The density of states near the Fermi level, density and volume per atom of crystals of space group P4/mmm, as calculated

Listed below are 10 crystals of space group P4/mmm with their density of states near the Fermi level, density and volume per atom. All values were calculated with PBEsol in GPAW.

| crystal | DOS within 0.2 eV of the Fermi level (states/eV per atom) | density (g/cm³) | volume per atom (Å³) |
|---|---|---|---|
| TaRu | 1.0 | 15.1 | 15.500 |
| Ta2CoCu | 1.1 | 14.2 | 14.168 |
| NbRu | 1.2 | 10.4 | 15.433 |
| Al4Cu3Pt | 0.3 | 7.6 | 13.447 |
| NbTeF2 | 0.6 | 4.9 | 21.860 |
| Al4CoRh | 0.4 | 4.8 | 15.674 |
| Al2TeS | 0.3 | 4.2 | 20.986 |
| Ca2SnPBr3 | 0.1 | 3.9 | 28.574 |
| MgZnS2 | 0.2 | 3.8 | 16.586 |
| Al2PN | 0.1 | 3.3 | 12.475 |

Where the density is higher, the density of states near the Fermi level is mostly higher too. Against this tendency, TaRu has a higher density than NbRu (15.1 g/cm³ against 10.4 g/cm³) and still a lower density of states near the Fermi level (1.0 states/eV per atom against 1.2 states/eV per atom).